## Films that contain titanium: density of states near the Fermi level, work function and surface energy

For each of 12 films that contain titanium, the table gives the density of states near the Fermi level, work function and surface energy as calculated with PBE in Quantum ESPRESSO.

```
crystal,crystal structure,film,DOS within 0.2 eV of the Fermi level (states/eV per atom),work function (eV),surface energy (J/m²)
Ti2Sb(001),I4/mmm,22.2 Å,0.93,3.537,0.91
TiAl4Cu(100),P4/nmm,4.0 Å,0.76,3.804,1.01
TiSe(001),Pnma,15.7 Å,0.93,3.917,1.07
HfTiCN(110),P4/mmm,6.7 Å,0.32,3.038,1.51
HfTi5N6(100),C2/m,19.4 Å,0.45,2.910,1.55
TiMoSi2(100),Pmn2_1,4.0 Å,0.88,4.424,1.92
Ti4CN(100),C2/m,13.4 Å,0.70,3.785,1.96
Hf2Ti2CN(010),Cmmm,11.4 Å,0.82,3.488,2.40
TiTaW2(010),Cmm2,4.6 Å,1.34,4.603,2.62
HfTi3N4(010),C2/m,7.7 Å,0.57,3.163,2.71
TiNb3N4(100),Imm2,4.4 Å,0.78,3.793,2.71
TiW4(100),C2/m,6.5 Å,1.25,4.357,3.48
```

Of all the entries, TiTaW2(010) has the largest work function, at 4.603 eV. The smallest work function, 2.910 eV, is found for HfTi5N6(100). As a tendency, a larger work function goes with a higher density of states near the Fermi level. For TiAl4Cu(100) and Ti2Sb(001) the order is different: TiAl4Cu(100) has the larger work function (3.804 eV versus 3.537 eV), while its density of states near the Fermi level (0.76 states/eV per atom) is lower than that of Ti2Sb(001) (0.93 states/eV per atom). Of the entries, 4 contain hafnium. Their mean work function is 3.150 eV, compared with 4.027 eV for the others.